## Calculated work function and density of states near the Fermi level for films that contain nitrogen

The numbers in this table are calculated, not measured: work function and density of states near the Fermi level for 11 films that contain nitrogen, from PBEsol runs in VASP.

| crystal | crystal structure | film | work function (eV) | DOS within 0.2 eV of the Fermi level (states/eV per atom) |
|---|---|---|---|---|
| Zr2CN(110) | P4/mmm | 11.5 Å | 3.0 | 0.242 |
| Hf2CN(11-20) | R-3m | 8.1 Å | 3.3 | 0.340 |
| ZrTiN2(010) | Pmmn | 6.6 Å | 2.6 | 0.380 |
| TiN(001) | rock salt | 16.8 Å | 3.0 | 0.410 |
| Zr2Ti3N5(001) | C2/m | 4.9 Å | 2.3 | 0.416 |
| ZrTi3N4(010) | C2/m | 6.1 Å | 3.2 | 0.478 |
| Nb2CrCN2(001) | Immm | 18.4 Å | 3.5 | 0.483 |
| Ta2NbN3(010) | Amm2 | 7.3 Å | 4.4 | 0.541 |
| Hf2V2CN3(010) | C2/m | 7.7 Å | 3.7 | 0.650 |
| Ti2Mo2CN(100) | I-4m2 | 6.3 Å | 4.1 | 0.812 |
| ZrTaN(100) | – | 8 Å, Zr at the surface | 3.9 | 0.838 |

The work function runs from 2.3 eV for Zr2Ti3N5(001) up to 4.4 eV for Ta2NbN3(010). There is a general tendency for a larger work function to come with a higher density of states near the Fermi level. Hf2CN(11-20) and Zr2Ti3N5(001) don't fit this. The work function of Hf2CN(11-20) is larger (3.3 eV vs. 2.3 eV), but its density of states near the Fermi level of 0.340 states/eV per atom is lower than the 0.416 states/eV per atom of Zr2Ti3N5(001). Mean work function: 3.0 eV for the 5 crystals that contain zirconium, 3.7 eV for all others.